Calculated densities of states at the Fermi level for crystals of space group P6_3/mmc

For 7 crystals of space group P6_3/mmc we calculated the densities of states at the Fermi level with LDA in FLEUR, and the table collects the results. The geometry of each crystal comes from an earlier relaxation with PBEsol. The mean atomic mass is just the formula's atomic masses averaged, so it is not an output of the calculations.

```
crystal  DOS at the Fermi level (states/eV per atom)  mean atomic mass (u)
Ni                                              1.88                 58.69
CoNiSi                                          0.82                 48.57
NiAgO2                                          0.75                 49.64
NiIrSi                                          0.56                 93.00
NiPtSi                                          0.55                 93.95
NiPdSi                                          0.53                 64.40
NiSi                                            0.49                 43.39
```

The density of states at the Fermi level and the mean atomic mass seem unrelated for these crystals, at least in any way the table makes clear. The density of states at the Fermi level spans from 0.49 states/eV per atom for NiSi up to 1.88 states/eV per atom for Ni.